Formation energy, Debye temperature, density and elastic constant C12 of crystals of three elements

Below are 11 crystals of three elements with their formation energy, Debye temperature, density and elastic constant C12. All values were calculated with PBE using VASP.

| crystal | structure | formation energy (eV/atom) | elastic Debye temperature (K) | density (g/cm³) | C12 (GPa) |
|---|---|---|---|---|---|
| Ta3MoC4 | Pm-3m | −0.45 | 603.87 | 12.914 | 127 |
| YIn4N5 | I4/m | −0.11 | 480.75 | 7.650 | 102 |
| Cd2PbSe3 | P-3m1 | −0.51 | 208.40 | 7.213 | 39 |
| Y3In2N5 | R-3m | −0.93 | 481.56 | 6.707 | 97 |
| ZrVN2 | P4/mmm | −1.26 | 692.30 | 6.548 | 194 |
| Cd2HgS3 | P3m1 | −0.46 | 197.36 | 5.469 | 42 |
| Sc3InN4 | P4/mmm | −1.33 | 710.78 | 5.315 | 72 |
| In3Sb2P | I-4m2 | −0.12 | 211.64 | 5.208 | 19 |
| MgZnSe2 | P4/mmm | −0.81 | 324.96 | 5.102 | 39 |
| YScN2 | I4_1/amd | −1.76 | 674.51 | 5.097 | 88 |
| KYS2 | R-3m | −1.90 | 336.13 | 3.047 | 24 |

On the whole, the Debye temperature rises with the elastic constant C12. For Ta3MoC4 and Sc3InN4 the order is different: Ta3MoC4 has the higher elastic constant C12 (127 GPa versus 72 GPa), while its Debye temperature (603.87 K) is lower than that of Sc3InN4 (710.78 K).

Of the entries, 5 contain nitrogen. Their mean Debye temperature is 607.98 K, compared with 313.73 K for the others. Sc3InN4 has the highest Debye temperature (710.78 K), while Cd2HgS3 has the lowest Debye temperature (197.36 K).